Each row is one of 13 films with (100) faces that contain nitrogen. The columns give the minimum direct gap, surface energy and ionisation energy. These are calculated values, obtained with r2SCAN in VASP.

| crystal | crystal structure | film | minimum direct gap (eV) | surface energy (J/m²) | ionisation energy (eV) |
|---|---|---|---|---|---|
| Sr4CoCuN4(100) | C2/m | 18.6 Å | 0.2 | 0.7 | 1.9 |
| YAl2N3(100) | P2_1/m | 11.1 Å | 0.4 | 2.9 | 2.8 |
| La2BiN(100) | P4/nmm | 4.8 Å | 1.0 | 0.7 | 3.2 |
| KH2N(100) | P4_2/ncm | 5.0 Å | 2.6 | 0.1 | 3.6 |
| YSc4N5(100) | I4/m | 7.2 Å | 1.5 | 1.7 | 3.6 |
| Sc3InN4(100) | I4/mmm | 6.8 Å | 1.7 | 1.2 | 4.1 |
| Al2PN(100) | P-4m2 | 12.4 Å | 1.5 | 1.0 | 5.0 |
| In2AsN(100) | Pmn2_1 | 7.8 Å | 1.0 | 0.4 | 5.3 |
| AlGaInN3(100) | P2_1 | 9.8 Å | 1.7 | 2.0 | 5.5 |
| CsCSN(100) | Pnma | 12.3 Å | 4.9 | 0.1 | 5.8 |
| GaB2N3(100) | Imm2 | 5.4 Å | 3.0 | 1.7 | 6.0 |
| NaNO2(100) | Imm2 | 3.5 Å | 3.3 | 0.2 | 6.1 |
| ZrBN2Cl(100) | I-4m2 | 5.9 Å | 2.3 | 0.8 | 6.2 |

The table shows a trend. Where the minimum direct gap is larger, the ionisation energy is mostly higher. Compare KH2N(100) and In2AsN(100). KH2N(100) has the larger minimum direct gap, 2.6 eV against 1.0 eV. But its ionisation energy is lower, 3.6 eV against 5.3 eV. CsCSN(100) has the largest minimum direct gap in the table, 4.9 eV. Sr4CoCuN4(100) has the smallest minimum direct gap, 0.2 eV.